## Table of calculated band gap, ionisation energy and electron affinity: films with (001) faces

For 12 films with (001) faces, the band gap, ionisation energy and electron affinity were calculated with LDA, using GPAW. The results are given in the table below. All calculations used structures that had been relaxed beforehand with r2SCAN.

```
crystal	crystal structure	film	band gap (eV)	ionisation energy (eV)	electron affinity (eV)
CaCl2(001)	Pnnm	10.3 Å	4.8	6.95	2.152
SnO2(001)	Fd-3m	4.5 Å	1.3	6.54	5.201
PbF2(001)	Pnma	11.5 Å	4.2	6.45	2.264
MgSiO3(001)	C2/c	4.9 Å	3.4	6.05	2.675
MgS(001)	rock salt	15.5 Å	2.6	5.84	3.246
AlAs(001)	Pa-3	10.4 Å	1.3	5.61	4.330
AlN(001)	rock salt	10.1 Å	3.5	5.07	1.617
Si3Sn(001)	Cmcm	8.0 Å, H-capped	1.1	4.80	3.707
CdSb(001)	Pbca	8.5 Å	0.7	4.75	4.005
PbSe(001)	rock salt	6.2 Å	1.2	4.68	3.437
Pb2TeSe(001)	C2/m	14.5 Å	0.6	4.22	3.661
BaO(001)	rock salt	8.2 Å	2.1	3.44	1.317
```

In most cases, a larger electron affinity goes together with a smaller band gap. One exception: SnO2(001) has a larger electron affinity than Pb2TeSe(001) (5.201 eV against 3.661 eV), while the band gap of SnO2(001) is larger (1.3 eV against 0.6 eV). Of the crystals in the table, CaCl2(001) has the largest band gap, at 4.8 eV, and Pb2TeSe(001) has the smallest, at 0.6 eV.